Density and bulk modulus of crystals of space group Amm2

The table below lists density and bulk modulus for 10 crystals of space group Amm2. All values are calculated, using SevenNet-l3i5 in SevenNet.

```
crystal        density (g/cm³)  bulk modulus (GPa)
Rh3OsB8                    8.8               282.7
TiAl4Cu                    4.0                98.8
Ba2Fe4Se3S3                5.3                44.8
TaAlPb2O6                  9.5               171.0
B4AsP3                     3.6               131.3
Ba2Ti4SnPbO12              5.5                63.7
Fe3Co5                     8.6               185.0
Ta2MoCN2                  12.0               331.1
AlFe3Ni3Sb                 8.1               158.9
Zr2HfAl3Ni3                7.2               140.8
```

For density, Ta2MoCN2 is at the top with 12.0 g/cm³. B4AsP3 is at the bottom with 3.6 g/cm³. Bulk modulus and density tend to go together. Where the bulk modulus is higher, the density is usually higher too. Ba2Fe4Se3S3 and B4AsP3 are a counterexample. With 131.3 GPa against 44.8 GPa, B4AsP3 has the higher bulk modulus. But its density is lower: 3.6 g/cm³, against 5.3 g/cm³ for Ba2Fe4Se3S3.